We worked through 11 crystals of space group P-3m1 in MACE, computing the longitudinal speed of sound, bulk modulus and volume per atom of each with MACE-MPA-0, and the results went into the table below.

| crystal | longitudinal speed of sound (km/s) | bulk modulus (GPa) | volume per atom (Å³) |
|---|---|---|---|
| LaScAl2O6 | 7.183 | 153.71 | 12.005 |
| CoAuSn2 | 3.811 | 97.94 | 19.833 |
| TiTaN2 | 7.071 | 316.61 | 10.399 |
| Ca2ZnO3 | 6.467 | 123.55 | 12.684 |
| MgBe2As2 | 5.804 | 81.05 | 16.267 |
| In2Fe9GeC3 | 6.495 | 211.78 | 11.421 |
| Fe3Co2Pt | 5.319 | 211.98 | 12.611 |
| AlGa3Au4O8 | 4.681 | 140.99 | 12.334 |
| YScIn2O6 | 6.417 | 151.40 | 13.989 |
| LuYAl2O6 | 6.973 | 171.89 | 11.727 |
| ScAl3O6 | 9.461 | 195.74 | 9.969 |

There was a rough trend the other way round: a larger volume per atom tended to come with a lower longitudinal speed of sound. Take YScIn2O6 and AlGa3Au4O8. YScIn2O6 had a larger volume per atom (13.989 Å³ vs. 12.334 Å³) but a higher longitudinal speed of sound (6.417 km/s vs. 4.681 km/s), which went against the trend. For volume per atom, the range ran from 9.969 Å³ for ScAl3O6 up to 19.833 Å³ for CoAuSn2.